This table covers 9 crystals of three elements and gives mean nearest-neighbour distance, shear modulus and Poisson's ratio for each. The values come from PBE calculations run in VASP 6.6.1.

| crystal | structure | mean nearest-neighbour distance (Å) | shear modulus (GPa) | Poisson's ratio |
|---|---|---|---|---|
| NbWMo2 | Heusler | 2.7693 | 111 | 0.3065 |
| ScAlO3 | R32 | 1.9724 | 100 | 0.2839 |
| ZrGeO4 | Pmmm | 1.9908 | 93 | 0.2873 |
| YAlN2 | R-3m | 2.2192 | 87 | 0.2979 |
| Mg5ZnS6 | Cmmm | 2.5874 | 51 | 0.2276 |
| LiPSe2 | P4/mmm | 2.5983 | 36 | 0.2607 |
| BaMg2Sb2 | P-3m1 | 3.0455 | 24 | 0.2271 |
| ZnCd2Te3 | I-4m2 | 2.7801 | 16 | 0.3187 |
| K3NaTe2 | P-4m2 | 3.4613 | 5 | 0.3333 |

No crystal in the table exceeds K3NaTe2 in mean nearest-neighbour distance, at 3.4613 Å. None falls below ScAlO3, at 1.9724 Å. Crystals with a larger mean nearest-neighbour distance tend to have a lower shear modulus.

One exception is NbWMo2. Its mean nearest-neighbour distance is larger than that of YAlN2, 2.7693 Å against 2.2192 Å. Yet its shear modulus is higher, 111 GPa against 87 GPa. In mean nearest-neighbour distance, NbWMo2 and ZnCd2Te3 are close, at 2.7693 Å and 2.7801 Å. In shear modulus they are far apart, at 111 GPa and 16 GPa.